### Computed mean nearest-neighbour distance, density of states near the Fermi level and formation energy across crystals that contain cobalt

For 10 crystals that contain cobalt, we calculated the mean nearest-neighbour distance, density of states near the Fermi level and formation energy using r2SCAN as implemented in the unnamed plane-wave code, and the results are collected here. Mean atomic masses are taken from the chemical formulas rather than from the calculations.

```
crystal        structure  mean atomic mass (u)  mean nearest-neighbour distance (Å)  DOS within 0.2 eV of the Fermi level (states/eV per atom)  formation energy (eV/atom)
Co2MoB4             Immm                 36.72                                1.926                                                      0.255                      −0.354
CoNiSi2           Pmn2_1                 43.45                                2.258                                                      0.299                      −0.457
TiAl3Co4           Im-3m                 45.57                                2.481                                                      0.335                      −0.541
HfCoNiSi2          I-4m2                 70.46                                2.366                                                      0.374                      −0.734
VCoB2              I-4m2                 32.87                                1.961                                                      0.433                      −0.579
CaCoNiSn2          I-4m2                 79.02                                2.683                                                      0.500                      −0.258
Al4CoPt3              R3                 94.01                                2.490                                                      0.562                      −0.887
Fe2Co3Ag3           P4mm                 76.51                                2.526                                                      0.616                       0.219
Nb3Co3Si2GeSn         Pm                 70.30                                2.382                                                      0.774                      −0.225
TiCo4Mo            F-43m                 63.26                                2.449                                                      1.661                       0.066
```

In this set, the mean nearest-neighbour distance spans 1.926 Å (Co2MoB4) to 2.683 Å (CaCoNiSn2). Crystals with a larger mean nearest-neighbour distance tend to have a higher mean atomic mass as well.

TiAl3Co4 and HfCoNiSi2 go against this trend: TiAl3Co4 has the larger mean nearest-neighbour distance of the two (2.481 Å against 2.366 Å), yet its mean atomic mass is lower (45.57 u against 70.46 u). With almost equal mean nearest-neighbour distances of 2.481 Å and 2.490 Å, TiAl3Co4 and Al4CoPt3 still differ clearly in mean atomic mass: 45.57 u against 94.01 u.

Whether each of these crystals can actually be made is not settled by such calculations, and some are known only on paper.